What follows are 6 crystals that contain gallium with their shear modulus and elastic constant C44. Every value comes from our own PET-OMAD-S calculations in UPET 0.3.1.

```
crystal    structure  shear modulus (GPa)  C44 (GPa)
GaIn3N4        Pm-3m                  106     132.28
Ti6Ga2B        P-62m                   70      89.93
Ga2BSbAs2      I-4m2                   39      47.91
GaIn2P3        I-4m2                   34      44.74
LaGa3Pt         I4mm                   30      31.38
AlGaInAs3       P3m1                   31      26.02
```

If you sort by shear modulus, you will see the elastic constant C44 climb along with it for most of the crystals, though not for every one. An exception to watch for is AlGaInAs3. Its shear modulus of 31 GPa is above the 30 GPa of LaGa3Pt, and still its elastic constant C44 (26.02 GPa) is lower than that of LaGa3Pt (31.38 GPa).